The mean nearest-neighbour distance, density and density of states near the Fermi level below are computed values. We got them with PBE in VASP 6.6.1, for 10 crystals that contain nitrogen. The mean atomic mass is just the formula, worked out. No calculation needed. PBE volumes usually come out a bit above measured ones. So expect densities a bit too low.

| crystal | structure | mean nearest-neighbour distance (Å) | density (g/cm³) | mean atomic mass (u) | DOS within 0.2 eV of the Fermi level (states/eV per atom) |
|---|---|---|---|---|---|
| InCu2N | Cmcm | 2.0935 | 6.018 | 63.98 | 0.3 |
| Y2Sc2BN5 | I4/mmm | 1.9389 | 4.627 | 34.86 | 0.0 |
| Fe3RhN | Pm-3m | 2.0797 | 8.334 | 56.89 | 0.9 |
| TaW2CN2 | Amm2 | 2.2068 | 15.342 | 98.11 | 0.3 |
| Al2In2SbAs2N | Pmm2 | 2.3514 | 5.015 | 71.15 | 0.1 |
| NbVN2 | Pmm2 | 2.1374 | 7.257 | 42.97 | 0.1 |
| Ti2CN | P4/mmm | 2.1440 | 5.126 | 30.44 | 0.3 |
| B4As3N | R3m | 1.8970 | 4.848 | 35.25 | 0.0 |
| V3CN2 | P-3m1 | 2.0526 | 6.039 | 32.14 | 0.7 |
| Zr3NbN4 | Pm-3m | 2.2759 | 7.441 | 52.83 | 0.4 |

Put the density of states near the Fermi level next to the density. Mostly, when one goes up, so does the other. Here's an exception. The density of states near the Fermi level of V3CN2, 0.7 states/eV per atom, is higher than the 0.3 states/eV per atom of TaW2CN2. Even so, the density of V3CN2 is lower: 6.039 g/cm³, where TaW2CN2 has 15.342 g/cm³.